# The lattice parameter b and lattice parameter a of crystals of space group Cmm2 that contain arsenic

This table gives calculated values of the lattice parameter b and lattice parameter a for 6 crystals of space group Cmm2 that contain arsenic. The calculations were carried out with PET-MAD-S 1.6 in UPET 0.3.1.

```
crystal,b (Å),a (Å)
Cu3AsSe2S2,7.678,7.5987
TaCu3As2I2,8.199,8.2954
Al3GaSb2As2,8.347,8.3627
AlGa3As2N2,7.157,7.0733
AlIn3As2N2,7.774,7.4537
AlGa3As2P2,7.872,7.8714
```

Among the crystals in the table, Al3GaSb2As2 has the largest lattice parameter a, at 8.3627 Å, and AlGa3As2N2 the smallest, at 7.0733 Å. In general, the lattice parameter a is larger where the lattice parameter b is larger, with some exceptions. The comparison of AlIn3As2N2 with Cu3AsSe2S2 runs against this pattern. Although AlIn3As2N2 has a larger lattice parameter b (7.774 Å versus 7.678 Å), its lattice parameter a of 7.4537 Å is smaller than that of Cu3AsSe2S2 (7.5987 Å).